Calculated values of volume per atom and density of states near the Fermi level for 10 crystals with the cubic Laves structure follow. Method: AM05. Program: SIESTA. Unlike the other columns, the mean atomic mass comes from the formula alone.

```json
[
  {"crystal": "CaPt2", "mean atomic mass (u)": 143, "volume per atom (Å³)": 18.3, "DOS within 0.2 eV of the Fermi level (states/eV per atom)": 0.69},
  {"crystal": "SrPd2", "mean atomic mass (u)": 100, "volume per atom (Å³)": 19.5, "DOS within 0.2 eV of the Fermi level (states/eV per atom)": 0.44},
  {"crystal": "TaV2", "mean atomic mass (u)": 94, "volume per atom (Å³)": 14.7, "DOS within 0.2 eV of the Fermi level (states/eV per atom)": 1.54},
  {"crystal": "CaPd2", "mean atomic mass (u)": 84, "volume per atom (Å³)": 18.3, "DOS within 0.2 eV of the Fermi level (states/eV per atom)": 0.55},
  {"crystal": "ZrCo2", "mean atomic mass (u)": 70, "volume per atom (Å³)": 13.1, "DOS within 0.2 eV of the Fermi level (states/eV per atom)": 1.24},
  {"crystal": "ZrV2", "mean atomic mass (u)": 64, "volume per atom (Å³)": 16.0, "DOS within 0.2 eV of the Fermi level (states/eV per atom)": 1.94},
  {"crystal": "CaGa2", "mean atomic mass (u)": 60, "volume per atom (Å³)": 20.1, "DOS within 0.2 eV of the Fermi level (states/eV per atom)": 0.46},
  {"crystal": "FeNi2", "mean atomic mass (u)": 58, "volume per atom (Å³)": 11.1, "DOS within 0.2 eV of the Fermi level (states/eV per atom)": 1.25},
  {"crystal": "ScNi2", "mean atomic mass (u)": 54, "volume per atom (Å³)": 13.1, "DOS within 0.2 eV of the Fermi level (states/eV per atom)": 0.71},
  {"crystal": "CaAl2", "mean atomic mass (u)": 31, "volume per atom (Å³)": 20.8, "DOS within 0.2 eV of the Fermi level (states/eV per atom)": 0.46}
]
```

As a rule, the volume per atom is smaller where the density of states near the Fermi level is higher. Against this, ZrV2 has a higher density of states near the Fermi level than ZrCo2 (1.94 states/eV per atom against 1.24 states/eV per atom) but a larger volume per atom (16.0 Å³ against 13.1 Å³).